**Results for crystals that contain nickel: volume per atom and density**

For 9 crystals that contain nickel, the volume per atom and density were calculated with PBE in the unnamed code. The results follow. The mean atomic mass follows directly from each formula and is not a calculated quantity.

| crystal | structure | volume per atom (Å³) | density (g/cm³) | mean atomic mass (u) |
|---|---|---|---|---|
| Ni2Ge | P6_3/mmc | 11.94 | 8.81 | 63 |
| NiSbH | P6_3/mmc | 12.74 | 7.88 | 60 |
| Ni2N | rutile | 9.83 | 7.40 | 44 |
| NiO | CsCl type | 8.91 | 6.96 | 37 |
| NiSi | Pmma | 11.50 | 6.26 | 43 |
| NiSi | Pmmn | 11.73 | 6.14 | 43 |
| AlNi | P1 | 12.60 | 5.64 | 43 |
| MgNi2S3 | I4/mmm | 14.74 | 4.47 | 40 |
| NiSi3 | Fm-3m | 13.32 | 4.45 | 36 |

A higher mean atomic mass generally goes with a higher density. AlNi and NiO depart from this. AlNi has the higher mean atomic mass (43 u against 37 u), yet its density is lower (5.64 g/cm³ against 6.96 g/cm³). The volume per atom of AlNi is 12.60 Å³, that of NiO is 8.91 Å³. Since density is mean atomic mass over volume per atom, the larger volume makes AlNi less dense than NiO, despite its heavier atoms.

PBE usually gives volumes slightly larger than measured, and so densities slightly too low.